The following table covers 7 crystals of space group I4_1/amd. It shows their calculated minimum direct gaps, obtained with r2SCAN0 in VASP. These results rest on structures relaxed with PBEsol, which is another method than the one used here. Unlike the other columns, the mean atomic mass was not computed. It is simply read off from the formula.

| crystal | minimum direct gap (eV) | mean atomic mass (u) |
|---|---|---|
| LiScO2 | 6.932 | 21 |
| CsReO4 | 6.777 | 64 |
| NaScO2 | 6.462 | 25 |
| HfTiO4 | 6.420 | 48 |
| TiSnO4 | 5.622 | 38 |
| KScO2 | 5.403 | 29 |
| ScAgO2 | 4.706 | 46 |

LiScO2 has the largest minimum direct gap in the table, 6.932 eV. At the other end, ScAgO2 has the smallest minimum direct gap, 4.706 eV. Knowing the minimum direct gap of a crystal here tells us little about its mean atomic mass. The two are not clearly related. NaScO2 and HfTiO4 have nearly the same minimum direct gap, 6.462 eV and 6.420 eV. Their values of mean atomic mass, however, differ clearly: 25 u against 48 u.